## Computed mean nearest-neighbour distance, Young's modulus and minimum optical phonon frequency for crystals that contain tungsten

Below are 11 crystals that contain tungsten. Their mean nearest-neighbour distance, Young's modulus and minimum optical phonon frequency were calculated with PET-OMat-S. The program was UPET.

| crystal | structure | mean nearest-neighbour distance (Å) | Young's modulus (GPa) | min. optical phonon at Γ (cm⁻¹) |
|---|---|---|---|---|
| WC | WC type | 2.21 | 642.7 | 565.93 |
| Li4WO4 | I4/m | 1.93 | 86.5 | 188.03 |
| TiVW2 | P2/m | 2.66 | 145.0 | 121.35 |
| CoW15 | Pm-3m | 2.74 | 334.8 | 110.86 |
| V2Ni9W | R3m | 2.50 | 225.5 | 104.56 |
| Ta3WO8 | Cmmm | 2.03 | 247.9 | 102.16 |
| ZrCo2WO8 | Amm2 | 1.85 | 64.2 | 75.52 |
| K2WO4 | spinel | 2.09 | 43.6 | 67.44 |
| TiWSnTe6 | Cm | 2.78 | 26.9 | 40.29 |
| TiNbCo8W2 | P3m1 | 2.46 | 254.5 | 27.79 |
| CoW3Si8 | Immm | 2.55 | 289.6 | -57.60 |

No crystal in the table has a mean nearest-neighbour distance above that of TiWSnTe6, which is 2.78 Å. No crystal has one below that of ZrCo2WO8, which is 1.85 Å. In this table the mean nearest-neighbour distance and the minimum optical phonon frequency show no clear relation.

Check the phonon table for negative frequencies. Each one stands for an imaginary frequency. Their presence means that this form of the structure is not stable.